**Results for films that contain chlorine: electron affinity, minimum direct gap and ionisation energy**

The table lists the electron affinity, minimum direct gap and ionisation energy of 11 films that contain chlorine, calculated with HSE06 in VASP. Before these calculations, all structures had been relaxed with PBE.

```
crystal          crystal structure    film  electron affinity (eV)  minimum direct gap (eV)  ionisation energy (eV)
Na2ClF(110)                 P4/mmm  13.3 Å                     1.4                     6.67                     8.1
KCl(110)                 rock salt  15.8 Å                     1.2                     5.55                     6.8
CsCl(001)                rock salt   3.5 Å                     1.1                     5.45                     6.6
Na3BrCl2(11-20)              P-6m2   8.0 Å                     2.1                     5.43                     7.5
Na5Br4Cl(100)               I4/mmm   8.4 Å                     2.1                     4.78                     6.9
NaAgBrCl(11-20)                R3m   4.1 Å                     3.1                     4.38                     7.5
CsRbICl(11-20)                 R3m   7.7 Å                     1.5                     4.28                     5.8
AgCl(001)                rock salt  16.8 Å                     4.0                     3.81                     6.6
CuAgCl2(11-20)                P3m1   7.9 Å                     3.7                     2.91                     6.6
Cd2AsCl(11-20)                P3m1   9.0 Å                     4.1                     1.45                     5.5
Sn2SbCl(11-20)                R-3m   4.5 Å                     3.7                     1.09                     4.7
```

In this table, the electron affinity tends to fall as the minimum direct gap rises. Na2ClF(110) has a larger minimum direct gap than CsCl(001) (6.67 eV against 5.45 eV), yet its electron affinity is larger: 1.4 eV against 1.1 eV.